# Films with (11-20) faces: ionisation energy and band gap

The table below gives the ionisation energy and band gap of 7 films with (11-20) faces. All values were obtained from revPBE+D3(BJ) calculations carried out in SIESTA. The geometries were taken from earlier relaxations performed with PBEsol.

| crystal | crystal structure | film | ionisation energy (eV) | band gap (eV) |
|---|---|---|---|---|
| MgGeN2(11-20) | P3m1 | 9.6 Å | 4.4 | 0.90 |
| GaAlSb2(11-20) | R3m | 4.3 Å | 4.7 | 1.32 |
| Al3In2As2P3(11-20) | R3m | 4.0 Å | 5.5 | 2.03 |
| AlB2N3(11-20) | P3m1 | 8.2 Å | 5.1 | 2.25 |
| MgZn3CdS5(11-20) | R3m | 7.8 Å | 6.0 | 2.85 |
| LaGaO3(11-20) | R-3c | 8.3 Å | 5.9 | 2.88 |
| Li2Ag2BrCl3(11-20) | R3m | 7.6 Å | 6.0 | 2.93 |

Li2Ag2BrCl3(11-20) shows the largest band gap (2.93 eV) and MgGeN2(11-20) the smallest (0.90 eV). In general, the ionisation energy tends to be higher where the band gap is larger. This tendency is not without exceptions. AlB2N3(11-20) has a larger band gap than Al3In2As2P3(11-20) (2.25 eV against 2.03 eV), yet its ionisation energy is lower (5.1 eV against 5.5 eV).